Calculations with PBEsol in VASP gave the mean nearest-neighbour distance, formation energy and density listed here. The table holds 15 crystals that contain silicon. Unlike the other columns, the mean atomic mass is not computed. The formula gives it.

| crystal | structure | mean nearest-neighbour distance (Å) | formation energy (eV/atom) | mean atomic mass (u) | density (g/cm³) |
|---|---|---|---|---|---|
| AlPd2Si2 | P-3m1 | 2.44 | −0.4181 | 59.20 | 6.405 |
| NbPtSi | half-Heusler | 2.57 | −0.4246 | 105.36 | 9.992 |
| NbVWSi6 | Fmm2 | 2.59 | −0.5067 | 55.13 | 6.787 |
| Ti3CoPt2Si2Ge | Amm2 | 2.41 | −0.8975 | 80.17 | 9.367 |
| BeCo2Si | Heusler | 2.30 | −0.6762 | 38.74 | 6.888 |
| SiSn3O8 | C2 | 1.90 | −1.8832 | 42.68 | 5.510 |
| TiPdSi2 | P2_1/m | 2.42 | −0.5602 | 52.61 | 5.949 |
| Cr3Si | Pm-3n | 2.30 | −0.4009 | 46.02 | 6.872 |
| La2NiSi6 | Amm2 | 2.50 | −0.5415 | 56.11 | 4.903 |
| ZnSiSbAs | C2 | 2.46 | −0.0260 | 72.54 | 4.987 |
| Pd6Si5Ge | P4mm | 2.47 | −0.5636 | 70.96 | 8.295 |
| CoRu2Si6 | P-3m1 | 2.34 | −0.4086 | 47.73 | 5.666 |
| Co2Ni6Si3Ge | P3m1 | 2.31 | −0.4902 | 52.24 | 8.076 |
| Ca2AuPd3Si4 | C222 | 2.57 | −0.7697 | 70.87 | 6.752 |
| ZrPt3Si3Ge | Pm | 2.48 | −0.6112 | 104.17 | 10.964 |

Formation energy does not tell us much about density here. There is no clear pattern. Compare AlPd2Si2 and NbPtSi. The formation energy is almost equal (−0.4181 eV/atom, −0.4246 eV/atom). The density is not (6.405 g/cm³, 9.992 g/cm³). The formation energy ranges from −1.8832 eV/atom for SiSn3O8 to −0.0260 eV/atom for ZnSiSbAs.